The table lists the surface energy and mean nearest-neighbour distance of 13 films with (110) faces, calculated with PET-OMAD-S in UPET 0.3.1.

```
crystal,crystal structure,film,surface energy (J/m²),mean nearest-neighbour distance (Å)
LiI(110),rock salt,12.8 Å,0.2,2.80
ZnTe(110),zinc blende,15.0 Å,0.3,2.60
LiInTe2(110),I-42d,6.9 Å,0.3,2.71
Na3Bi(110),Fm-3m,16.1 Å,0.3,3.19
LuNbO4(110),I4_1/amd,10.1 Å,0.4,1.90
Mg2Si(110),antifluorite,6.7 Å,0.9,2.70
ZrTi2N3(110),I4/mmm,6.5 Å,1.3,2.08
Mg2C(110),antifluorite,7.7 Å,1.4,2.27
TaVC2(110),P4/mmm,8.7 Å,1.4,2.07
CuAu(110),P4/mmm,10.3 Å,1.4,2.65
BAs(110),zinc blende,16.9 Å,1.6,2.05
Si2N2O(110),Cmc2_1,4.7 Å,1.9,1.64
AlN(110),zinc blende,18.6 Å,2.3,1.87
```

Broadly, a higher surface energy goes with a smaller mean nearest-neighbour distance in this set. Despite a surface energy of 1.4 J/m², higher than the 0.4 J/m² of LuNbO4(110), Mg2C(110) has a mean nearest-neighbour distance of 2.27 Å, which is larger than the 1.90 Å of LuNbO4(110). Of all entries, Na3Bi(110) has the largest mean nearest-neighbour distance, at 3.19 Å, and Si2N2O(110) the smallest, at 1.64 Å.